This entry holds the mean nearest-neighbour distance, minimum direct gap and electron affinity of 12 films that contain indium, as calculated with r2SCAN in VASP.

| crystal | crystal structure | film | mean nearest-neighbour distance (Å) | minimum direct gap (eV) | electron affinity (eV) |
|---|---|---|---|---|---|
| GaInO3(11-20) | R3c | 5.3 Å | 1.956 | 1.9 | 5.16 |
| GaInAsN(11-20) | P3m1 | 3.7 Å | 2.031 | 2.2 | 3.45 |
| ScInN2(010) | Pmmn | 4.6 Å | 2.217 | 2.1 | 2.58 |
| Ga2InP3(110) | Cmc2_1 | 11.6 Å | 2.368 | 2.0 | 3.76 |
| AlInAsP(100) | Pmn2_1 | 6.1 Å | 2.408 | 1.0 | 4.66 |
| AlInAs2(11-20) | P3m1 | 8.3 Å | 2.482 | 1.9 | 3.73 |
| AlIn2SbP2(11-20) | P-3m1 | 3.8 Å | 2.484 | 0.5 | 4.72 |
| GaInAs2(11-20) | R3m | 8.3 Å | 2.488 | 1.4 | 3.84 |
| GaIn3Te2Se2(100) | C2 | 8.2 Å | 2.628 | 1.2 | 4.46 |
| Ga2InSb3(100) | I-4m2 | 8.9 Å | 2.685 | 0.7 | 3.99 |
| GaIn2Sb3(010) | Imm2 | 20.3 Å | 2.727 | 0.5 | 4.16 |
| In5Sb3As2(11-20) | R3m | 6.7 Å | 2.734 | 0.8 | 4.36 |

- On the whole, the mean nearest-neighbour distance falls as the minimum direct gap rises: where the minimum direct gap is larger, the mean nearest-neighbour distance is mostly smaller.
- Compare In5Sb3As2(11-20) and AlIn2SbP2(11-20): minimum direct gap 0.8 eV and 0.5 eV, mean nearest-neighbour distance 2.734 Å and 2.484 Å. Here the crystal with the larger minimum direct gap has the larger mean nearest-neighbour distance, against the trend.
- ScInN2(010) and GaInO3(11-20) form another exception: ScInN2(010) has the larger minimum direct gap (2.1 eV against 1.9 eV), yet its mean nearest-neighbour distance, 2.217 Å, is larger than the 1.956 Å of GaInO3(11-20).
- In5Sb3As2(11-20) has the largest mean nearest-neighbour distance here, at 2.734 Å, and GaInO3(11-20) the smallest, at 1.956 Å.